Calculated values of minimum optical phonon frequency and maximum zone-centre phonon frequency without LO shift for 12 crystals of space group I-4m2 are collected in the table. The calculations used PET-OMat-S in UPET 0.3.1.

```
crystal     min. optical phonon at Γ (cm⁻¹)  max. phonon at Γ, no LO shift (cm⁻¹)
CoNiCu2                                 187                                   271
LuMnCoSi2                               127                                   406
ZrCoRuSi2                               124                                   490
Al2CuAsS2                                78                                   433
TaAlAgRu                                 75                                   269
Zn5TeSe2S2                               47                                   289
SrZnCuGe2                                38                                   207
In2AgAsSe2                               34                                   207
SnBi                                     31                                    75
Y2GeTe4                                 -85                                   164
HfVO4                                  -132                                   655
YSc2AlN4                               -211                                   615
```

At the top of the range, CoNiCu2 reaches a minimum optical phonon frequency of 187 cm⁻¹. At the bottom stands YSc2AlN4 with -211 cm⁻¹. Across the table, the maximum zone-centre phonon frequency without LO shift and the minimum optical phonon frequency vary without a clear connection.

Reading the table: each phonon frequency listed with a minus sign is imaginary. Where one appears, the structure is not stable as given. Calculations of this kind do not show whether all of these crystals can be made, and some of them exist only on paper.